### Mean nearest-neighbour distance, density and density of states near the Fermi level calculated for crystals that contain silicon

Calculations with AM05, run in VASP, gave the mean nearest-neighbour distance, density and density of states near the Fermi level of 7 crystals that contain silicon, which are listed in the table. The mean atomic mass was derived from the formula of each crystal rather than calculated.

| crystal | structure | mean nearest-neighbour distance (Å) | density (g/cm³) | mean atomic mass (u) | DOS within 0.2 eV of the Fermi level (states/eV per atom) |
|---|---|---|---|---|---|
| OsSi | CsCl type | 2.538 | 14.41 | 109 | 0.12 |
| CoPtSi2 | Pmc2_1 | 2.288 | 9.93 | 78 | 0.23 |
| TaSi2Ge2C | P3m1 | 2.191 | 7.12 | 66 | 0.35 |
| ZrHfTi2Si4 | Pm | 2.515 | 6.32 | 60 | 0.28 |
| NbNi2Si2 | I4/mmm | 2.336 | 7.00 | 53 | 0.59 |
| Ni2Si | P-62m | 2.318 | 7.58 | 48 | 0.36 |
| CaSi2 | R-3m | 2.623 | 2.43 | 32 | 0.25 |

OsSi gave the highest density of all the crystals listed (14.41 g/cm³), and CaSi2 gave the lowest density (2.43 g/cm³). Crystals with a higher density mostly had a higher mean atomic mass as well.

Against this tendency, Ni2Si had a higher density than ZrHfTi2Si4 (7.58 g/cm³ against 6.32 g/cm³) but a mean atomic mass that was lower (48 u against 60 u). The volume per atom explained the result: 15.7 Å³ for ZrHfTi2Si4 against 10.6 Å³ for Ni2Si. This difference more than made up for the heavier atoms of ZrHfTi2Si4, so ZrHfTi2Si4 was the less dense crystal.